## Point defects in crystals that contain zinc: gap between filled and empty levels, maximum shift of a host atom, defect formation energy and outward shift of the neighbours

For 14 point defects in crystals that contain zinc, gap between filled and empty levels, maximum shift of a host atom, defect formation energy and outward shift of the neighbours were computed at the PBEsol level using VASP and are summarized in the table.

```
crystal,crystal structure,defect,gap between filled and empty levels (eV),max. shift of a host atom (Å),defect formation energy (eV),mean outward shift of neighbours (Å)
HgZnTe2,R3m,"Zn vacancy, +2.4% biaxial strain in the (0001) plane, cell of 27 atoms",0.0,0.401,1.99,-0.06
MgZn2Cd3Te6,P3m1,"Te vacancy (site 4 of 6), cell of 35 atoms",0.7,0.944,2.48,-0.65
Zn5SeS4,R3m,"S vacancy (site 4 of 4), cell of 29 atoms",1.4,0.550,3.75,-0.24
MnZnTe2,R3m,"Te vacancy (next to 3 Mn and 1 Zn), cell of 27 atoms",0.3,1.039,3.13,-0.59
MgZnSe2,P3m1,"Se-on-Zn antisite, −0.8% biaxial strain in the (0001) plane, cell of 36 atoms",1.1,0.268,2.91,0.20
Mg2Zn3SeS4,R3m,"S-on-Se antisite, cell of 40 atoms",1.9,0.107,-0.54,-0.09
ZnCd3S4,P3m1,"Cd vacancy (site 2 of 3), cell of 31 atoms",0.0,0.204,3.80,-0.16
ZnTe,P6_3mc,"Zn vacancy (site 1 of 3), cell of 35 atoms",0.0,0.223,1.41,-0.20
MgZn3CdSe5,Imm2,"Cd-on-Zn antisite (site 2 of 3), cell of 30 atoms",1.2,0.174,0.23,0.16
Zn2GeSnO6,R3,"Sn-on-Zn antisite (site 2 of 2), cell of 40 atoms",0.4,0.252,2.23,0.24
Zn4Cd2Te3Se3,P3m1,"Zn vacancy (site 2 of 4), cell of 35 atoms",0.0,0.287,2.30,-0.22
MgZnO2,R-3m,"Zn-on-Mg antisite, +2.4% biaxial strain in the (0001) plane, cell of 28 atoms",2.0,0.023,2.87,0.02
Zn4CdSe5,R3m,"Se vacancy (site 4 of 5), cell of 29 atoms",1.0,0.668,3.57,-0.28
Zn2Sn3O8,P6_3mc,"O vacancy (next to 3 Sn), cell of 25 atoms",0.7,0.075,3.85,-0.05
```

Crystals with a larger outward shift of the neighbours tend to have a smaller maximum shift of a host atom. Compared with the S-on-Se antisite in Mg2Zn3SeS4, the Se-on-Zn antisite in MgZnSe2 has a larger outward shift of the neighbours (0.20 Å against -0.09 Å), while its maximum shift of a host atom is larger (0.268 Å against 0.107 Å). Mean outward shift of the neighbours: -0.34 Å for the 5 crystals that contain tellurium, -0.02 Å for the rest. Defects are treated in the neutral charge state. Formation energies are given relative to the pure elements as reservoirs.